Crystals that contain iron, with calculated density, volume per atom and density of states near the Fermi level

The density, volume per atom and density of states near the Fermi level listed here for 12 crystals that contain iron are calculated values. We obtained them with PBE in VASP.

| crystal | density (g/cm³) | volume per atom (Å³) | DOS within 0.2 eV of the Fermi level (states/eV per atom) |
|---|---|---|---|
| YFeSi (P4/nmm) | 5.41 | 17.7 | 0.91 |
| Fe2Pd3Pt3 (P4mm) | 14.25 | 14.8 | 1.03 |
| FePdIr6 (P4/mmm) | 19.12 | 14.3 | 1.35 |
| FeRuSi4 (P4/mmm) | 5.34 | 14.0 | 0.63 |
| ZnFe6Sn (P2/m) | 8.04 | 13.4 | 0.70 |
| FeCoSi4 (R-3m) | 4.86 | 12.9 | 0.60 |
| V6FeNi (Pm-3) | 6.91 | 12.6 | 0.88 |
| Mn2Fe3Ni5 (P2/m) | 8.09 | 11.7 | 0.75 |
| Fe4Ni (C2/m) | 8.09 | 11.6 | 0.94 |
| FeCo2Ni (P-6m2) | 8.69 | 11.1 | 1.09 |
| MnFeNi2 (P4mm) | 8.61 | 11.0 | 1.38 |
| GaFeO3 (cubic perovskite) | 5.53 | 10.4 | 0.37 |

Across the table, a higher density tends to go with a higher density of states near the Fermi level. ZnFe6Sn and YFeSi go against this tendency. ZnFe6Sn has the higher density of the two (8.04 g/cm³ against 5.41 g/cm³), yet its density of states near the Fermi level (0.70 states/eV per atom) is lower than that of YFeSi (0.91 states/eV per atom). Compare Fe2Pd3Pt3 with MnFeNi2 as well: Fe2Pd3Pt3 has the higher density of the two, 14.25 g/cm³ against 8.61 g/cm³, and still its density of states near the Fermi level, 1.03 states/eV per atom, is lower than the 1.38 states/eV per atom found for MnFeNi2. The density of states near the Fermi level ranges from 0.37 states/eV per atom for GaFeO3 to 1.38 states/eV per atom for MnFeNi2.